## Computed density of states near the Fermi level and degree of spin polarisation near the Fermi level for crystals that contain titanium

Calculations with RPBE in SIESTA provided the density of states near the Fermi level and degree of spin polarisation near the Fermi level of 6 crystals that contain titanium, which are listed in the table below. The geometries had been optimized with PBEsol prior to the calculations reported here. The mean atomic mass follows from the chemical formula, so it does not depend on the calculations.

| crystal | structure | DOS within 0.2 eV of the Fermi level (states/eV per atom) | degree of spin polarisation (%) | mean atomic mass (u) |
|---|---|---|---|---|
| La2TiCoO6 | P4/mmm | 0.1 | 27.5 | 48.06 |
| La2TiNiO6 | P4/mmm | 0.2 | 8.2 | 48.04 |
| BaTi3O6 | P4/mmm | 0.3 | 56.6 | 37.69 |
| TiNbO4 | P-4m2 | 0.7 | 90.2 | 34.13 |
| TiNbO4 | I-4m2 | 0.6 | 65.7 | 34.13 |
| TiVO4 | Cmmm | 0.5 | 99.9 | 27.13 |

- Among these crystals, TiNbO4 (P-4m2) has the highest density of states near the Fermi level, at 0.7 states/eV per atom, and La2TiCoO6 the lowest, at 0.1 states/eV per atom.
- In general, a higher mean atomic mass goes with a lower density of states near the Fermi level, although the trend is not strict.
- TiNbO4 (P-4m2) and TiVO4 run against this tendency. TiNbO4 (P-4m2) has the higher mean atomic mass of the two (34.13 u and 27.13 u), while its density of states near the Fermi level is higher (0.7 states/eV per atom and 0.5 states/eV per atom).